## Results for crystals of space group Imm2 that contain sulfur: formation energy, density and volume per atom

Below are formation energy, density and volume per atom for 12 crystals of space group Imm2 that contain sulfur, as obtained from calculations with MACE-MPA-0 in MACE. The column for mean atomic mass is computed from the formula alone.

<table>
<tr><th>crystal</th><th>formation energy (eV/atom)</th><th>density (g/cm³)</th><th>volume per atom (Å³)</th><th>mean atomic mass (u)</th></tr>
<tr><td>NaAlCuS3</td><td>-0.5050</td><td>3.1</td><td>18.46</td><td>34.95</td></tr>
<tr><td>Cu2GeS3</td><td>-0.3304</td><td>4.4</td><td>18.67</td><td>49.32</td></tr>
<tr><td>Sr2OsS2O2</td><td>-1.5862</td><td>5.7</td><td>19.06</td><td>65.94</td></tr>
<tr><td>NaGaCuS3</td><td>-0.3403</td><td>3.7</td><td>19.12</td><td>42.07</td></tr>
<tr><td>NaInCuS3</td><td>-0.3983</td><td>4.0</td><td>20.41</td><td>49.59</td></tr>
<tr><td>ScGa2InS6</td><td>-0.8380</td><td>3.7</td><td>22.10</td><td>49.16</td></tr>
<tr><td>BaSrSn2S6</td><td>-0.9826</td><td>4.3</td><td>25.40</td><td>65.47</td></tr>
<tr><td>Mg5ZnHg2Se4S4</td><td>-0.9493</td><td>4.2</td><td>25.75</td><td>64.51</td></tr>
<tr><td>Mg2CdSe2S</td><td>-1.0788</td><td>3.6</td><td>26.81</td><td>58.50</td></tr>
<tr><td>Mg3TeSeS</td><td>-1.1691</td><td>3.1</td><td>28.05</td><td>51.92</td></tr>
<tr><td>Pb5Se2S3</td><td>-0.5544</td><td>7.5</td><td>28.54</td><td>129.01</td></tr>
<tr><td>Cd3Se2S</td><td>-0.6379</td><td>5.1</td><td>28.86</td><td>87.87</td></tr>
</table>

- The data show a tendency for volume per atom to increase with mean atomic mass: entries with a higher mean atomic mass mostly have a larger volume per atom.
- Sr2OsS2O2 and Mg3TeSeS do not follow this tendency. Sr2OsS2O2 has the higher mean atomic mass (65.94 u against 51.92 u), but its volume per atom is smaller (19.06 Å³ against 28.05 Å³).
- Averaged over the 5 entries that contain selenium, the volume per atom is 27.60 Å³, compared with 20.46 Å³ for the rest.
- Going down the group in NaAlCuS3 18.46 Å³, NaGaCuS3 19.12 Å³, NaInCuS3 20.41 Å³, the volume per atom becomes larger each time.
- With almost equal mean atomic mass values, 65.94 u for Sr2OsS2O2 and 65.47 u for BaSrSn2S6, the two differ clearly in volume per atom: 19.06 Å³ against 25.40 Å³.